The table holds calculated surface energy and mean nearest-neighbour distance for 14 films that contain indium. All runs used PET-MAD-S 1.6+D3(BJ) in UPET.

```
crystal         crystal structure    film  surface energy (J/m²)  mean nearest-neighbour distance (Å)
InSb(110)             zinc blende   9.2 Å                    0.6                                2.808
AlIn4Sb5(100)                Imm2   6.9 Å                    0.6                                2.750
Ga2InSb3(100)                Imm2   4.4 Å                    0.5                                2.650
GaIn2As3(100)                Imm2   8.5 Å                    0.7                                2.502
ZnIn2Se4(101)               I-42m  10.2 Å                    0.6                                2.471
GaIn5P6(10-10)               P31m  12.5 Å                    0.8                                2.459
AlIn2As2P(010)                 Cm   4.1 Å                    0.7                                2.414
InAgS2(010)                Pna2_1   4.1 Å                    0.5                                2.410
AlInP2(11-20)                 R3m  16.2 Å                    0.9                                2.389
GaInP2(11-20)                P3m1   6.0 Å                    0.9                                2.378
YSc2InN4(010)                C2/m   6.6 Å                    2.5                                2.107
ScInN2(010)                Pna2_1   3.5 Å                    1.6                                2.022
AlInO3(10-10)            P6_3/mmc   8.5 Å                    1.3                                1.900
AlIn2BN4(100)                 I-4  11.4 Å                    2.8                                1.713
```

The surface energy and the mean nearest-neighbour distance tend to move in opposite directions in this table. I note an exception in GaIn2As3(100) and InAgS2(010). The surface energy is 0.7 J/m² for GaIn2As3(100) and 0.5 J/m² for InAgS2(010), and the mean nearest-neighbour distance is 2.502 Å and 2.410 Å, so the mean nearest-neighbour distance of GaIn2As3(100) is larger. Of all entries, InSb(110) shows the largest mean nearest-neighbour distance, 2.808 Å. At the other end is AlIn2BN4(100), with 1.713 Å.